### Crystals that contain strontium: band gaps

What follows are the calculated band gaps of 8 crystals that contain strontium. The method was r2SCAN, and the program was VASP 6.6.1. The atomic positions and cells come from an earlier relaxation with PBE. The mean atomic mass is not a computed result. It follows directly from each formula.

```
crystal,structure,mean atomic mass (u),band gap (eV)
Sr2TiSi2O8,P4bm,31,4.5
SrCaWMoO8,I-4,45,4.1
SrCaZr2O6,Amm2,41,4.1
Sr2HfTiO6,I4/m,50,3.1
Sr2HfTiO6,Pmm2,50,2.8
SrTi2PbO6,P4/mmm,49,2.2
SrSn2PbO6,I-42m,63,1.9
Ba3SrSb2,Immm,124,0.0
```

The mean atomic mass and the band gap mostly pull in opposite directions. A higher mean atomic mass usually comes with a smaller band gap. Compare Sr2HfTiO6 (I4/m) with SrTi2PbO6. The mean atomic mass is 50 u for Sr2HfTiO6 (I4/m) and 49 u for SrTi2PbO6. The band gap is 3.1 eV for Sr2HfTiO6 (I4/m) and 2.2 eV for SrTi2PbO6. So Sr2HfTiO6 (I4/m) has the higher mean atomic mass but the larger band gap.